### Calculated elastic constant C44, bulk modulus and Debye temperature for crystals of three elements

The table lists elastic constant C44, bulk modulus and Debye temperature for 10 crystals of three elements. I calculated every value with PET-OMat-S, running UPET 0.3.1.

```
crystal      structure  C44 (GPa)  bulk modulus (GPa)  elastic Debye temperature (K)
ScInN2          P4/mmm      121.2              177.12                            599
Hf2NCl           P-6m2       49.2              124.70                            350
NbAl3Ni2        P4/mmm      114.4              155.34                            516
AlCuTe2          I-42d       29.4               49.99                            224
ZrTi3B8         P6/mmm      241.1              242.55                           1079
Ti2CuRu           P4mm       78.8              151.75                            391
HfRuN2          P4/mmm       86.9              262.58                            484
V4SeS7             R3m       30.1               45.63                            317
TaCo2Ag         P4/mmm      122.4              203.08                            381
VCoSn     half-Heusler       31.5              138.06                            320
```

The highest elastic constant C44 belongs to ZrTi3B8 (241.1 GPa), while AlCuTe2 has the lowest (29.4 GPa). There is a tendency for a higher elastic constant C44 to come with a higher Debye temperature. TaCo2Ag and NbAl3Ni2 go the other way. The elastic constant C44 is 122.4 GPa for TaCo2Ag and 114.4 GPa for NbAl3Ni2, so higher for TaCo2Ag, but the Debye temperature of TaCo2Ag is lower, 381 K against 516 K.